Table of calculated maximum gap near the Fermi level and maximum atomic spin moment: point defects in crystals that contain oxygen

Using SIESTA with PBEsol+U, we calculated the maximum gap near the Fermi level and maximum atomic spin moment of 16 point defects in crystals that contain oxygen. The table summarizes the values. The crystal structures had been relaxed with PBEsol before these calculations were run.

| crystal | crystal structure | defect | max. gap near the Fermi level (eV) | max. spin moment of an atom (μB) |
|---|---|---|---|---|
| TiSiO4 | C2 | Ga-doped, cell of 36 atoms | 4.12 | 0.15 |
| HfZn2GeO6 | R3 | Nb-doped, cell of 40 atoms | 3.14 | 0.60 |
| HfTiO4 | Cm | 25% Nb | 2.98 | 0.43 |
| MnP2O6 | P-31m | Cl-doped, cell of 27 atoms | 2.89 | 4.72 |
| ZrHfTi2O8 | P2 | Ti vacancy (site 2 of 2), cell of 23 atoms | 2.83 | 0.56 |
| MnH4Cl2O2 | C2/m | Cr-doped, cell of 36 atoms | 2.72 | 4.61 |
| CaCdMo2O8 | I-4 | V-doped, cell of 24 atoms | 2.40 | 0.17 |
| MgCr2O4 | I4_1/amd | Zn-doped, cell of 28 atoms | 2.40 | 2.75 |
| Li2AlFeO4 | Pmn2_1 | S-doped, cell of 32 atoms | 1.95 | 4.09 |
| SrTiO3 | I4/mcm | Sr-on-Ti antisite, cell of 40 atoms | 1.89 | 0.41 |
| K2NiO2 | I4/mmm | K vacancy, −1% biaxial strain in the (001) plane, cell of 24 atoms | 1.70 | 1.48 |
| Ta3SbO10 | Pm | Ti-doped, cell of 28 atoms | 1.46 | 0.23 |
| MnWO4 | P2/c | Nb-doped, cell of 24 atoms | 1.24 | 4.46 |
| HfTi2GeO8 | Cmm2 | O vacancy (site 2 of 4), cell of 23 atoms | 1.02 | 0.51 |
| La2AlFeO6 | R-3 | Hg-doped, cell of 40 atoms | 0.78 | 4.15 |
| Ta3VO10 | Pm | 10% F | 0.39 | 0.97 |

At the upper end of the maximum gap near the Fermi level values is Ga-doped TiSiO4, with 4.12 eV. At the lower end is Ta3VO10 with 10% F, with 0.39 eV. There is no clear connection between the maximum gap near the Fermi level and the maximum atomic spin moment of these crystals.